The table below gives the formation energy, effective electron mass, density and minimum direct gap for 12 crystals of three elements. All values were obtained from PBE+D3(BJ) calculations carried out in ABINIT.

| crystal | structure | formation energy (eV/atom) | electron mass (mₑ) | density (g/cm³) | minimum direct gap (eV) |
|---|---|---|---|---|---|
| LiHO | P4/nmm | -1.604 | 0.7 | 1.6 | 4.379 |
| MgB2Cl8 | P-3m1 | -1.113 | 0.7 | 2.0 | 3.482 |
| SiCO4 | Cmmm | -0.913 | 0.5 | 3.7 | 2.521 |
| Al4Se3S | P3m1 | -0.714 | 0.7 | 3.3 | 2.207 |
| MgB2Br8 | P-3m1 | -0.756 | 0.6 | 3.4 | 2.146 |
| Ge2CO2 | I-4m2 | -0.676 | 0.3 | 5.2 | 1.469 |
| GaInS2 | P-6m2 | -0.635 | 0.2 | 4.3 | 0.968 |
| MgB2I8 | P-3m1 | -0.398 | 0.4 | 4.1 | 0.882 |
| CdSnS2 | R3m | -0.409 | 0.6 | 4.5 | 0.730 |
| In2SeS | P-3m1 | -0.531 | 0.1 | 5.1 | 0.560 |
| B2PN | P-6m2 | 0.158 | 0.3 | 2.3 | 0.518 |
| Ga2TeSe | P3m1 | -0.408 | 0.1 | 5.3 | 0.324 |

With a density of 5.3 g/cm³, Ga2TeSe stands at the upper end of the range, while LiHO, at 1.6 g/cm³, marks the lower end. In general, the effective electron mass decreases as the density increases, so that a higher density mostly goes with a smaller effective electron mass. Comparing CdSnS2 and B2PN shows a deviation from this behaviour, since CdSnS2 combines a higher density (4.5 g/cm³ against 2.3 g/cm³) with an effective electron mass that is larger (0.6 mₑ against 0.3 mₑ). Separating the 4 crystals that contain boron from the rest gives mean values of the density of 2.9 g/cm³ and 4.1 g/cm³, respectively. The density grows steadily along MgB2Cl8 2.0 g/cm³, MgB2Br8 3.4 g/cm³, MgB2I8 4.1 g/cm³, a series in which one element descends through its group while the rest of the composition is unchanged.